This table contains 15 crystals of three elements with their degree of spin polarisation near the Fermi level and formation energy, calculated with PBEsol in GPAW 26.7.0. Unlike the other columns, mean atomic mass does not come from the calculations but from the formula.

| crystal | structure | mean atomic mass (u) | degree of spin polarisation (%) | formation energy (eV/atom) |
|---|---|---|---|---|
| Ce2SbO2 | I4/mmm | 86.8 | 93.7 | -2.6528 |
| VPtSi | half-Heusler | 91.4 | 95.4 | -0.4464 |
| MnPd6Pt | P4/mmm | 111.1 | 13.5 | -0.0862 |
| Mn3FeTe4 | P-3m1 | 91.4 | 10.9 | -0.0027 |
| FeCo2Pt3 | P4/mmm | 126.5 | 59.9 | -0.1063 |
| CuSnO3 | C2/m | 46.1 | 99.7 | -1.1265 |
| Mn3Ni3Sn2 | P4mm | 72.3 | 5.2 | -0.0316 |
| Mn2PI | R-3m | 66.9 | 30.9 | -0.1270 |
| PtReSb | half-Heusler | 167.7 | 7.2 | 0.8006 |
| CrAl8Mo | C2/m | 36.4 | 4.2 | -0.1352 |
| HfCr2N3 | I4/mmm | 54.1 | 36.2 | -0.9305 |
| Li6CoBi2 | P-62m | 57.6 | 49.8 | -0.0737 |
| TiVO3 | cubic perovskite | 29.4 | 99.4 | -1.9456 |
| MnNi2Pt | Pmm2 | 91.9 | 6.1 | -0.0579 |
| MnCoB2 | P2_1/m | 33.9 | 44.4 | -0.4427 |

A higher formation energy mostly goes with a lower degree of spin polarisation near the Fermi level. The tendency does not hold for Mn3FeTe4 compared with CrAl8Mo. Although Mn3FeTe4 has the higher formation energy (-0.0027 eV/atom, against -0.1352 eV/atom for CrAl8Mo), its degree of spin polarisation near the Fermi level of 10.9 % is higher than the 4.2 % of CrAl8Mo. A further exception is FeCo2Pt3, which has the higher formation energy (-0.1063 eV/atom against -0.9305 eV/atom for HfCr2N3), yet its degree of spin polarisation near the Fermi level is higher than that of HfCr2N3 (59.9 % against 36.2 %). For VPtSi and MnCoB2, formation energy is nearly the same, -0.4464 eV/atom and -0.4427 eV/atom. Degree of spin polarisation near the Fermi level, at 95.4 % and 44.4 %, is clearly different.